Crystals that contain aluminium and their calculated band gap and effective hole mass

The following table contains band gap and effective hole mass for 13 crystals that contain aluminium. The values were calculated with SIESTA 5.4.2 at the PBEsol level. Prior to these calculations, all structures were relaxed using PBE.

```
crystal             band gap (eV)  hole mass (mₑ)
NbAlPb2O6 (P4/mmm)           0.82            0.46
Al3In2B3N8 (Pm)              0.92            0.73
Al2GaIn3N6 (C2/m)            0.99            0.57
Al2GaInP4 (Cm)               1.21            0.32
YAlInN3 (P-3m1)              1.22            0.62
Al5InAs3P3 (P1)              1.39            0.25
TaAlPb2O6 (P4/mmm)           1.42            0.48
ScAlInN3 (P2_1/m)            1.62            0.64
AlGaIn2O6 (R3)               1.82            1.69
AlGaSnO5 (P2/m)              1.82            3.94
LaAl2BiO6 (P-3m1)            2.15            1.82
Al3In3WO12 (R3)              2.47            4.96
AlInB4N6 (Cm)                2.92            1.18
```

The largest effective hole mass in the table is found for Al3In3WO12 (4.96 mₑ), the smallest for Al5InAs3P3 (0.25 mₑ). Where the band gap is larger, the effective hole mass is, as a rule, larger too.

Against this trend, the effective hole mass of Al5InAs3P3 (0.25 mₑ) is smaller than that of Al3In2B3N8 (0.73 mₑ), even though the band gap of Al5InAs3P3 (1.39 eV) is larger than that of Al3In2B3N8 (0.92 eV). When the 6 crystals that contain oxygen are taken separately, their mean effective hole mass is 2.23 mₑ, against 0.62 mₑ for all others.